### The formation energy and density of crystals of space group P-3m1

Using SevenNet and SevenNet-0, we calculated the formation energy and density for 9 crystals of space group P-3m1, and the table shows the results. Mean atomic masses need no calculations of this kind, since the formula fixes them.

```json
[
  {"crystal": "WMo2", "formation energy (eV/atom)": -0.023, "density (g/cm³)": 12.95, "mean atomic mass (u)": 125.25},
  {"crystal": "NiPd", "formation energy (eV/atom)": 0.089, "density (g/cm³)": 10.31, "mean atomic mass (u)": 82.56},
  {"crystal": "Fe8CoNi3", "formation energy (eV/atom)": 0.000, "density (g/cm³)": 9.08, "mean atomic mass (u)": 56.81},
  {"crystal": "Pb2SeS", "formation energy (eV/atom)": -0.557, "density (g/cm³)": 7.63, "mean atomic mass (u)": 131.36},
  {"crystal": "Ba2CaHf3O9", "formation energy (eV/atom)": -3.373, "density (g/cm³)": 7.59, "mean atomic mass (u)": 66.28},
  {"crystal": "ZrTi2C3", "formation energy (eV/atom)": -0.842, "density (g/cm³)": 5.50, "mean atomic mass (u)": 37.17},
  {"crystal": "Ba2CaZr3O9", "formation energy (eV/atom)": -3.208, "density (g/cm³)": 5.38, "mean atomic mass (u)": 48.83},
  {"crystal": "Ba2CaTi3O9", "formation energy (eV/atom)": -3.115, "density (g/cm³)": 5.26, "mean atomic mass (u)": 40.16},
  {"crystal": "Rb2SnF6", "formation energy (eV/atom)": -2.731, "density (g/cm³)": 4.08, "mean atomic mass (u)": 44.85}
]
```

Crystals with a higher density tend to have a higher formation energy as well, though not in every case. The trend does not hold for Ba2CaHf3O9 and Rb2SnF6. With 7.59 g/cm³ against 4.08 g/cm³, Ba2CaHf3O9 is the one whose density is higher, but its formation energy is lower (−3.373 eV/atom against −2.731 eV/atom). The series Ba2CaTi3O9 −3.115 eV/atom, Ba2CaZr3O9 −3.208 eV/atom, Ba2CaHf3O9 −3.373 eV/atom changes just one element, moving down a group, and the formation energy decreases at every step. On average, the formation energy is −3.232 eV/atom for the 3 crystals that contain calcium and −0.677 eV/atom for the others. The density barely differs between Pb2SeS (7.63 g/cm³) and Ba2CaHf3O9 (7.59 g/cm³), but the formation energy clearly does, at −0.557 eV/atom and −3.373 eV/atom.